Listed are 11 films with (111) faces. For each, mean nearest-neighbour distance and surface energy were calculated with MACE-MPA-0, using MACE.

```
crystal       crystal structure    film  mean nearest-neighbour distance (Å)  surface energy (J/m²)
In(111)                     bcc   5.5 Å                               3.1832                   0.37
Mg3Cd(111)           Cu3Au type  10.2 Å                               3.1391                   0.53
CeO2(111)              fluorite   9.3 Å                               2.3474                   0.58
ScIn3(111)           Cu3Au type   5.1 Å                               3.1184                   0.64
Al3Ni(111)           Cu3Au type  11.1 Å                               2.6025                   0.67
LuGa3(111)           Cu3Au type   9.8 Å                               2.8826                   0.89
Cu3Au(111)           Cu3Au type   4.4 Å                               2.5874                   0.98
Mg2Sc6O(111)              Fm-3m  10.4 Å                               2.4392                   1.20
Pd(111)                     fcc  13.4 Å                               2.7998                   1.35
Co3Au(111)           Cu3Au type   6.3 Å                               2.4874                   1.45
CoSi2(111)             fluorite  18.3 Å                               2.3104                   1.51
```

Mean nearest-neighbour distance ranges from 2.3104 Å for CoSi2(111) to 3.1832 Å for In(111). Crystals with a larger mean nearest-neighbour distance tend to have a lower surface energy. Pd(111) and CeO2(111) do not follow this tendency. The mean nearest-neighbour distance of Pd(111) is larger (2.7998 Å vs. 2.3474 Å), yet its surface energy is higher than that of CeO2(111) (1.35 J/m² vs. 0.58 J/m²).